## Calculated elastic constant C11, formation energy and elastic constant C12 of crystals that contain nitrogen

This table contains 8 crystals that contain nitrogen. For each, the elastic constant C11, formation energy and elastic constant C12 were calculated with PET-OMAD-S in UPET.

\begin{tabular}{lrrr}
\hline
crystal & C11 (GPa) & formation energy (eV/atom) & C12 (GPa) \\
\hline
CaSnPN (R3m) & 68 & -0.39 & 146 \\
Ga6PN5 (P3m1) & 254 & -0.45 & 111 \\
Ba2N (R-3m) & 43 & -0.50 & 18 \\
Al2Ga3AsN4 (R3m) & 225 & -0.67 & 120 \\
Sc3GaIn4N8 (P3m1) & 220 & -0.72 & 116 \\
YScIn2N4 (P4/mmm) & 333 & -0.85 & 73 \\
ScAl2In2N5 (I-4m2) & 272 & -0.87 & 73 \\
YSc2N3 (P-3m1) & 379 & -1.98 & 94 \\
\hline
\end{tabular}

The elastic constant C11 ranges from 43 GPa for Ba2N to 379 GPa for YSc2N3. The elastic constant C11 and the formation energy tend to move in opposite directions: where the elastic constant C11 is higher, the formation energy is mostly lower.

Compared with Sc3GaIn4N8, Ga6PN5 has a higher elastic constant C11 (254 GPa against 220 GPa) but a formation energy that is higher (-0.45 eV/atom against -0.72 eV/atom). This pair runs against the tendency. The mean elastic constant C11 is 301 GPa among the 4 crystals that contain scandium and 148 GPa among the others.

Not all of these crystals are necessarily possible to make. Calculations of this type cannot decide that, and some exist only on paper.